# Calculated maximum atomic spin moment and maximum gap near the Fermi level of gallium vacancies

Below are the maximum atomic spin moment and maximum gap near the Fermi level of 10 gallium vacancies. All values come from calculations with LDA in SIESTA. Relaxation of the crystal structures had been done beforehand with PBE.

| crystal | crystal structure | defect | max. spin moment of an atom (μB) | max. gap near the Fermi level (eV) |
|---|---|---|---|---|
| AlGaO3 | Cm | Ga vacancy (6-fold site), cell of 29 atoms | 0.5 | 3.05 |
| Al2GaN3 | Cm | Ga vacancy (site 2 of 2), cell of 23 atoms | 0.6 | 2.20 |
| ZnGa2O4 | spinel | Ga vacancy, cell of 27 atoms | 0.4 | 1.82 |
| Al3Ga2InN6 | P1 | Ga vacancy (site 2 of 2), cell of 35 atoms | 0.7 | 1.77 |
| GaSe | – | Ga vacancy, sheet, cell of 63 atoms | 0.2 | 1.55 |
| GaInO3 | R3c | Ga vacancy, cell of 39 atoms | 0.4 | 1.39 |
| AlGa5P6 | P3m1 | Ga vacancy (site 1 of 5), cell of 47 atoms | 0.4 | 0.79 |
| GaN | wurtzite | Ga vacancy, +4.5% biaxial strain in the (0001) plane, cell of 35 atoms | 0.6 | 0.79 |
| GaTe | – | Ga vacancy, sheet, cell of 35 atoms | 0.3 | 0.65 |
| AlGa4InN6 | P3m1 | Ga vacancy (site 1 of 4), cell of 35 atoms | 0.7 | 0.46 |

No clear link between the maximum gap near the Fermi level and the maximum atomic spin moment appears among these crystals. Of the entries, 4 contain nitrogen, and their mean maximum atomic spin moment is 0.6 μB, compared with 0.4 μB for the remaining crystals.